# The formation energy and mean nearest-neighbour distance of crystals of space group Fm-3m

For 13 crystals of space group Fm-3m, the formation energy and mean nearest-neighbour distance were calculated with r2SCAN+rVV10 using the unnamed code, and the results are collected in the following table. The mean atomic mass in the table is not a result of the calculations but follows from the formula.

| crystal | formation energy (eV/atom) | mean nearest-neighbour distance (Å) | mean atomic mass (u) |
|---|---|---|---|
| Ba2TaBiO6 | -2.8207 | 2.225 | 76 |
| Cs3AlF6 | -3.4671 | 2.205 | 54 |
| Ba2TaInO6 | -3.0541 | 2.191 | 67 |
| SrNb2PbO6 | -2.6941 | 2.186 | 58 |
| Ba2TiPbO6 | -2.7419 | 2.174 | 63 |
| Ba2TiSnO6 | -3.0312 | 2.164 | 54 |
| Sr2TiSnO6 | -3.0340 | 2.125 | 44 |
| Ca2TiSnO6 | -2.9221 | 2.101 | 34 |
| TaAlPb2O6 | -2.4961 | 2.098 | 72 |
| La2AlFeO6 | -3.2243 | 2.050 | 46 |
| ZrCoF6 | -3.2826 | 2.005 | 33 |
| HfCoF6 | -3.3013 | 1.998 | 44 |
| TiCoF6 | -3.0994 | 1.885 | 28 |

A tendency can be seen for the mean atomic mass to be higher in crystals whose mean nearest-neighbour distance is larger. Compared with TaAlPb2O6, Cs3AlF6 has the larger mean nearest-neighbour distance (2.205 Å against 2.098 Å). Even so, its mean atomic mass is lower: 54 u against 72 u. Ba2TaBiO6 has the largest mean nearest-neighbour distance in the table, 2.225 Å, and TiCoF6 the smallest mean nearest-neighbour distance, 1.885 Å.